# Calculated mean nearest-neighbour distance and surface energy of films that contain zirconium

The following table summarizes the mean nearest-neighbour distance and surface energy of 10 films that contain zirconium, as calculated with LAMMPS 22 Jul 2025 at the rigid-ion Morse level.

| crystal | crystal structure | film | mean nearest-neighbour distance (Å) | surface energy (J/m²) |
|---|---|---|---|---|
| ZrO2(001) | P2_1/c | 8.0 Å | 2.05 | 2.506 |
| MgZrO3(11-20) | R3c | 10.7 Å | 2.03 | 2.220 |
| ZrZnO3(11-20) | R3c | 7.9 Å | 2.00 | 2.174 |
| ZrSiGe2O8(100) | Cmmm | 9.3 Å | 1.81 | 1.868 |
| SrZrO3(001) | Pnma | 8.7 Å | 2.15 | 1.856 |
| Sr2ZrSnO6(100) | P4/mbm | 11.6 Å | 2.13 | 1.762 |
| ZrSiO4(100) | I-4m2 | 3.7 Å | 1.76 | 1.641 |
| ZrGeO4(001) | I4_1/a | 5.3 Å | 1.80 | 1.418 |
| ZrTiO4(100) | C2/m | 12.1 Å | 1.92 | 1.269 |
| Ba2ZrO4(100) | I4/mmm | 4.2 Å | 2.25 | 1.165 |

Of all entries, Ba2ZrO4(100) shows the largest mean nearest-neighbour distance (2.25 Å) and ZrSiO4(100) the smallest (1.76 Å). For the crystals in the table, the mean nearest-neighbour distance gives no clear indication of the surface energy.